This section reports calculated lattice parameter c and volume per atom for 6 crystals of space group P-42_1m that contain oxygen. All values come from LDA calculations carried out in VASP.

```
crystal,c (Å),volume per atom (Å³)
HfTiO4,6.112,11.1
SnSiO4,5.913,9.7
TaMoO4,5.616,11.1
NbMoO4,5.612,11.1
SiGeO4,5.555,8.4
WO3,3.835,13.7
```

The largest lattice parameter c in the table belongs to HfTiO4 (6.112 Å). The smallest lattice parameter c belongs to WO3 (3.835 Å). There is no evident trend linking the lattice parameter c to the volume per atom across these entries.